Band gaps across crystals with the zinc-blende structure

The band gaps below were calculated for 14 crystals with the zinc-blende structure with MGGAC, using VASP 6.6.1. The structures were relaxed beforehand with r2SCAN, a different method. Unlike the other columns, the mean atomic mass is taken from the formula.

| crystal | mean atomic mass (u) | band gap (eV) |
|---|---|---|
| HgTe | 164.09 | 0.4 |
| InBi | 161.90 | 0.0 |
| CdTe | 120.00 | 2.1 |
| InSb | 118.29 | 1.1 |
| GaSb | 95.74 | 1.3 |
| InAs | 94.87 | 1.0 |
| InP | 72.90 | 1.8 |
| GaAs | 72.32 | 2.0 |
| BeTe | 68.31 | 2.9 |
| GaP | 50.35 | 2.2 |
| GaN | 41.87 | 2.5 |
| AlP | 28.98 | 2.4 |
| SiC | 20.05 | 2.1 |
| BN | 12.41 | 5.4 |

The band gap ranges from 0.0 eV for InBi to 5.4 eV for BN. Crystals with a larger band gap mostly have a lower mean atomic mass. Not all crystals follow this. BeTe has a larger band gap than SiC (2.9 eV against 2.1 eV) but a higher mean atomic mass (68.31 u against 20.05 u).